**Values of maximum atomic spin moments in crystals that contain cobalt**

The following table gives calculated maximum atomic spin moments for 8 crystals that contain cobalt. The calculations used PBEsol as implemented in GPAW 26.7.0. A relaxation with PBE preceded these calculations and supplied the crystal structures. The mean atomic mass is not a calculated result but follows directly from the chemical formula.

| crystal | structure | mean atomic mass (u) | max. spin moment of an atom (μB) |
|---|---|---|---|
| YCoPb5 | P4/mmm | 169.12 | 1.0 |
| Fe3Co3Pt2 | P-4m2 | 91.81 | 2.7 |
| Co3Cu3Sn2 | R-3m | 75.61 | 1.5 |
| TiNb2Co9 | Cmmm | 63.67 | 0.0 |
| Mn2Co3Ni3 | P-4m2 | 57.84 | 2.7 |
| Fe4Co3Ni | Cmmm | 57.36 | 2.7 |
| AlGaFe4Co6 | I4/mmm | 56.14 | 2.8 |
| Ti2FeCoO6 | R3 | 30.65 | 3.6 |

The maximum atomic spin moment ranges from 0.0 μB for TiNb2Co9 to 3.6 μB for Ti2FeCoO6. Where the maximum atomic spin moment is larger, the mean atomic mass is usually lower. Take Fe3Co3Pt2 and TiNb2Co9. The maximum atomic spin moment of Fe3Co3Pt2 is larger, 2.7 μB against 0.0 μB, but its mean atomic mass, 91.81 u, is higher than that of TiNb2Co9, 63.67 u.